Table of volume per atom, formation energy and minimum direct gap for crystals that contain selenium

Calculations with PBEsol in the unnamed code gave the volume per atom, formation energy and minimum direct gap shown here. The table contains 13 crystals that contain selenium.

```
crystal               volume per atom (Å³)  formation energy (eV/atom)  minimum direct gap (eV)
ZnCd4Te4Se (R3m)                      31.6                     -0.4059                     0.39
Cd2TeSe (I-42d)                       31.0                     -0.4694                     0.51
In2Se3 (P6_1)                         28.7                     -0.4934                     1.00
Zn2CdSn3Se3S3 (P31m)                  28.0                     -0.3961                     0.74
CaMg2ZnCd2Se6 (Cm)                    27.4                     -0.9677                     1.45
Zn2Pb2SeS3 (P3m1)                     26.2                     -0.4936                     1.19
Zn3CdSe4 (Pmm2)                       23.7                     -0.6347                     0.94
AlGaCu2Se4 (I-4)                      21.4                     -0.5274                     0.50
Mg2Zn3SeS4 (R3m)                      21.2                     -1.0179                     1.66
Al2CuPSe2 (I-4m2)                     21.0                     -0.5851                     0.92
Zn2SeS (I-42d)                        20.7                     -0.7450                     1.62
MgZnSe2 (R-3m)                        19.3                     -0.8131                     0.63
Zn2SeO (P-4m2)                        16.2                     -0.9457                     0.40
```

The highest formation energy in the table belongs to Zn2CdSn3Se3S3, at -0.3961 eV/atom. The lowest belongs to Mg2Zn3SeS4, at -1.0179 eV/atom. In most cases, the crystal with the larger volume per atom also has the higher formation energy. Some pairs break this pattern. Against the trend, the formation energy of CaMg2ZnCd2Se6 is lower than that of Al2CuPSe2, at -0.9677 eV/atom against -0.5851 eV/atom. This holds although the volume per atom of CaMg2ZnCd2Se6 is larger, at 27.4 Å³ against 21.0 Å³. Likewise, Mg2Zn3SeS4 runs against the tendency when compared with MgZnSe2. Its volume per atom of 21.2 Å³ is larger than the 19.3 Å³ of MgZnSe2. Its formation energy of -1.0179 eV/atom is lower than the -0.8131 eV/atom of MgZnSe2.